### A comparison of minimum direct gap and mean nearest-neighbour distance across films with (110) faces

For 15 films with (110) faces, the minimum direct gap and mean nearest-neighbour distance were calculated with r2SCAN+D4, using the unnamed plane-wave code, and the results are collected in the following table.

```
crystal        crystal structure                     film  minimum direct gap (eV)  mean nearest-neighbour distance (Å)
Cs5I2Cl3(110)                  –   14 Å, I at the surface                    3.839                                 3.54
GaSb(110)            zinc blende                   11.0 Å                    1.089                                 2.63
BeTe(110)            zinc blende                   17.8 Å                    2.514                                 2.42
CdTe(110)            zinc blende                    7.0 Å                    1.917                                 2.78
Cu2SiS3(110)              Cmc2_1                   16.3 Å                    1.836                                 2.15
ZnTe(110)            zinc blende                   10.9 Å                    2.237                                 2.60
ZnCdO2(110)               P4/mmm                    6.8 Å                    1.985                                 2.16
MgO(110)               rock salt                   10.5 Å                    2.697                                 2.04
BP(110)              zinc blende                    6.4 Å                    1.802                                 1.91
Cd2SeS(110)                I-42d                    8.4 Å                    1.942                                 2.52
AgGaS2(110)                I-42d                    6.1 Å                    2.373                                 2.28
MgZnO2(110)               P4/mmm                    8.5 Å                    3.407                                 2.10
MgF2(110)                 rutile                   13.1 Å                    7.008                                 1.95
CsCl(110)                      –  14 Å, Cl at the surface                    5.181                                 3.52
Mg3ZnO4(110)              P4/mmm                   10.6 Å                    3.572                                 2.09
```

Of the crystals listed, Cs5I2Cl3(110) has the largest mean nearest-neighbour distance, at 3.54 Å, and BP(110) the smallest mean nearest-neighbour distance, at 1.91 Å. In these data, knowledge of the mean nearest-neighbour distance gives little indication of the minimum direct gap.